Calculations were carried out with GPAW at the PBE level for 12 crystals of three elements. The density and density of states near the Fermi level obtained are listed below. The mean atomic mass was determined from the formula of each crystal, not from the calculations.

| crystal | structure | density (g/cm³) | mean atomic mass (u) | DOS within 0.2 eV of the Fermi level (states/eV per atom) |
|---|---|---|---|---|
| LaZn2Si2 | Imm2 | 5.7 | 65.17 | 0.278 |
| LiCd2Ge | F-43m | 6.3 | 76.10 | 0.438 |
| GaNi6Bi | Pmm2 | 10.3 | 78.86 | 0.798 |
| Au6TeC | P-6m2 | 13.7 | 165.18 | 0.396 |
| RbNbF3 | cubic perovskite | 4.7 | 47.07 | 1.231 |
| NiCuSn3 | P3m1 | 7.7 | 95.67 | 0.490 |
| KAgBr3 | R3c | 4.1 | 77.34 | 0.330 |
| NaNbO2 | P3m1 | 5.3 | 36.97 | 0.520 |
| InAg5Sn2 | Pmm2 | 9.0 | 111.45 | 0.288 |
| CoNiPt2 | Cmmm | 15.6 | 126.95 | 1.275 |
| CuSi2P3 | P3m1 | 3.2 | 35.44 | 0.348 |
| LuPdGe | P6_3mc | 10.2 | 118.01 | 0.688 |

Where the mean atomic mass is higher, the density is mostly higher too. A departure from this tendency is seen for KAgBr3 and LaZn2Si2. Although the mean atomic mass of KAgBr3 (77.34 u) is higher than that of LaZn2Si2 (65.17 u), its density is lower, at 4.1 g/cm³ against 5.7 g/cm³. Although heavier atoms are found in KAgBr3 than in LaZn2Si2, KAgBr3 is the less dense of the two. This is explained by the space the atoms occupy: the volume per atom is 31.1 Å³ for KAgBr3 against 19.0 Å³ for LaZn2Si2. As density is the mean atomic mass divided by the volume per atom, the larger volume outweighs the heavier atoms. Although GaNi6Bi and KAgBr3 have almost equal mean atomic masses (78.86 u and 77.34 u), a clear difference in the density is found, with 10.3 g/cm³ against 4.1 g/cm³.